**Computed band gap, ionisation energy and electron affinity for films with (110) faces**

The following table gives the band gap, ionisation energy and electron affinity of 8 films with (110) faces, as calculated with LAK in VASP. The calculations used structures that had previously been relaxed with PBE.

| crystal | crystal structure | film | band gap (eV) | ionisation energy (eV) | electron affinity (eV) |
|---|---|---|---|---|---|
| InAgSe2(110) | I-42d | 8.8 Å | 1.5 | 5.90 | 4.4 |
| NbNO(110) | I4_1md | 5.6 Å | 2.3 | 6.64 | 4.4 |
| GaN(110) | – | 8 Å, Ga at the surface | 1.9 | 6.01 | 4.1 |
| GaP(110) | zinc blende | 7.8 Å | 1.8 | 5.79 | 4.0 |
| AlSb(110) | zinc blende | 8.8 Å | 1.1 | 5.06 | 3.9 |
| CdTe(110) | zinc blende | 11.7 Å | 1.7 | 5.51 | 3.8 |
| MgSe(110) | rock salt | 9.7 Å | 1.4 | 5.10 | 3.7 |
| TaAlO4(110) | C2/m | 3.6 Å | 4.7 | 7.68 | 3.0 |

The values in the table gave no indication that the electron affinity depended on the ionisation energy in a systematic way.